### Maximum gap near the Fermi level, change in volume per atom, distance to the site's neighbours and maximum atomic spin moment of mercury-doped crystals

The maximum gap near the Fermi level, change in volume per atom, distance to the site's neighbours and maximum atomic spin moment of 13 mercury-doped crystals were calculated with PBEsol in VASP and are listed below.

| crystal | crystal structure | defect | max. gap near the Fermi level (eV) | change in volume (%) | mean distance to neighbours (Å) | max. spin moment of an atom (μB) |
|---|---|---|---|---|---|---|
| BPO4 | I-4 | Hg-doped, cell of 48 atoms | 4.04 | 4.91 | 2.11 | 0.19 |
| CaTaAlO5 | C2/c | Hg-doped, cell of 32 atoms | 2.86 | 3.28 | 2.13 | 0.20 |
| Sc3InO6 | R3 | Hg-doped, cell of 40 atoms | 3.12 | 0.81 | 2.31 | 0.14 |
| AlBiO3 | R3c | Hg-doped, cell of 40 atoms | 2.14 | 4.68 | 2.32 | 0.16 |
| LuAl3O6 | R3 | Hg-doped, cell of 40 atoms | 3.48 | 2.36 | 2.27 | 0.13 |
| AlCuCl4 | P-42c | Hg-doped, cell of 24 atoms | 2.09 | 4.60 | 2.50 | 0.18 |
| AlGa2InO6 | R3 | Hg-doped, cell of 40 atoms | 2.02 | 0.72 | 2.29 | 0.15 |
| AlGaO3 | R-3 | Hg-doped, cell of 40 atoms | 2.86 | 2.84 | 2.23 | 0.18 |
| Li3PO4 | P-43n | Hg-doped, cell of 32 atoms | 3.24 | 6.81 | 2.51 | 0.38 |
| InCuO2 | R-3m | Hg-doped, cell of 28 atoms | 0.30 | 1.61 | 2.37 | 0.11 |
| Al2GaInN4 | Pm | Hg-doped, cell of 32 atoms | 1.61 | 2.44 | 2.26 | 0.14 |
| Li3Al2GaO6 | C2/m | Hg-doped, cell of 36 atoms | 2.87 | 5.53 | 2.20 | 0.22 |
| AlInCu2O4 | R-3m | Hg-doped, cell of 32 atoms | 0.45 | 0.77 | 2.26 | 0.09 |

Change in volume per atom and maximum atomic spin moment mostly rise together: a larger change in volume per atom usually means a larger maximum atomic spin moment. Counterexample: Hg-doped LuAl3O6 and Hg-doped AlGa2InO6. Change in volume per atom: 2.36 % and 0.72 %. Maximum atomic spin moment: 0.13 μB and 0.15 μB. So Hg-doped LuAl3O6 has the larger change in volume per atom and yet the smaller maximum atomic spin moment. Maximum atomic spin moment: maximum 0.38 μB (Hg-doped Li3PO4), minimum 0.09 μB (Hg-doped AlInCu2O4).